Mean nearest-neighbour distance and surface energy across films that contain iron

The table below lists the mean nearest-neighbour distance and surface energy of 7 films that contain iron, calculated with PET-OMat-S in UPET.

```
crystal        crystal structure    film  mean nearest-neighbour distance (Å)  surface energy (J/m²)
FeNi(10-10)                 R-3m   5.0 Å                                 2.44                   2.31
FeCo(11-20)                 R-3m   7.6 Å                                 2.41                   2.44
Fe3Co2Ni(110)             P4/mmm   6.1 Å                                 2.41                   2.12
FeNi4(100)                  C2/m   3.6 Å                                 2.40                   2.42
FeCo2(11-20)               P-3m1   6.2 Å                                 2.40                   2.47
FeP4(001)                   C2/c  19.2 Å                                 2.19                   0.76
Mn2FeGe(100)                Ama2   8.3 Å                                 2.50                   1.61
```

Within this table there is no discernible connection between the mean nearest-neighbour distance and the surface energy. The surface energy ranges from 0.76 J/m² for FeP4(001) to 2.47 J/m² for FeCo2(11-20). A mean surface energy of 2.34 J/m² is found for the 3 crystals that contain cobalt, compared with 1.77 J/m² for all other entries.